## Calculated minimum direct gaps of crystals of space group R3

For 9 crystals of space group R3, the table gives minimum direct gaps as calculated with r2SCANh in VASP. All structures come from an earlier relaxation with PBEsol, a different method. The mean atomic mass is not a result of the calculations but follows directly from the formula.

| crystal | minimum direct gap (eV) | mean atomic mass (u) |
|---|---|---|
| Ga2InSb3 | 0.44 | 103.3 |
| Sc2GaInSe6 | 1.37 | 74.8 |
| LiPb2BiO6 | 2.11 | 72.6 |
| Ga2InP3 | 1.93 | 57.9 |
| Ga2InN3 | 1.91 | 49.4 |
| AlGa2InS6 | 2.27 | 47.4 |
| Y3ScO6 | 6.11 | 40.8 |
| LiTi2BiO6 | 3.92 | 40.8 |
| Li4TaV2BiO12 | 2.69 | 35.6 |

In most cases, the mean atomic mass is lower where the minimum direct gap is larger. LiPb2BiO6 runs against this: its minimum direct gap is larger than that of Ga2InN3 (2.11 eV against 1.91 eV), yet its mean atomic mass, 72.6 u, is higher than the 49.4 u of Ga2InN3. Of the crystals in the table, Y3ScO6 has the largest minimum direct gap, 6.11 eV, and Ga2InSb3 the smallest minimum direct gap, 0.44 eV.